The table below lists the mean nearest-neighbour distance, band gap and in-plane Young's modulus of 8 single layers, as they were calculated with rev-vdW-DF2 in CP2K.

\begin{tabular}{lrrr}
\hline
crystal & mean nearest-neighbour distance (Å) & band gap (eV) & in-plane Young's modulus (N/m) \\
\hline
PtS2 & 2.40 & 1.81 & 84 \\
SnS & 2.62 & 1.62 & 29 \\
SiSnCS & 2.03 & 0.87 & 64 \\
SiGeCS & 1.98 & 0.76 & 89 \\
SiPbCS & 2.05 & 0.49 & 47 \\
NbS2 & 2.49 & 0.00 & 92 \\
TaSe2 & 2.61 & 0.00 & 90 \\
TaS2 & 2.48 & 0.00 & 111 \\
\hline
\end{tabular}

The band gap and the in-plane Young's modulus largely ran against each other: a larger band gap usually came with a lower in-plane Young's modulus. One exception was PtS2: its band gap was larger than that of SiPbCS (1.81 eV against 0.49 eV), yet its in-plane Young's modulus, 84 N/m, was higher than the 47 N/m of SiPbCS.